Calculations with PBE+D3(BJ) in VASP were performed for 9 crystals of space group I4/mcm, and the resulting band gap and volume per atom are collected in the table below. Band gaps calculated with PBE+D3(BJ) are usually smaller than measured ones.

| crystal | band gap (eV) | volume per atom (Å³) |
|---|---|---|
| InH4NF4 | 4.056 | 10.857 |
| ScH4NF4 | 6.048 | 10.233 |
| SiO2 | 4.766 | 12.811 |
| Li2Au | 0.000 | 16.652 |
| GaH4NF4 | 5.238 | 9.077 |
| AuPb2 | 0.000 | 25.597 |
| CdGeS2 | 0.000 | 25.046 |
| Cd2Au | 0.000 | 20.706 |
| AlH4NF4 | 6.601 | 8.336 |

For most entries, a larger band gap is accompanied by a smaller volume per atom. ScH4NF4 and GaH4NF4 run against this tendency. Although ScH4NF4 has the larger band gap (6.048 eV, compared with 5.238 eV for GaH4NF4), its volume per atom of 10.233 Å³ is larger than the 9.077 Å³ of GaH4NF4. For the 4 crystals that contain fluorine, the mean volume per atom is 9.626 Å³. For the remaining crystals it is 20.162 Å³. The smallest volume per atom is obtained for AlH4NF4, with 8.336 Å³, and the largest for AuPb2, with 25.597 Å³.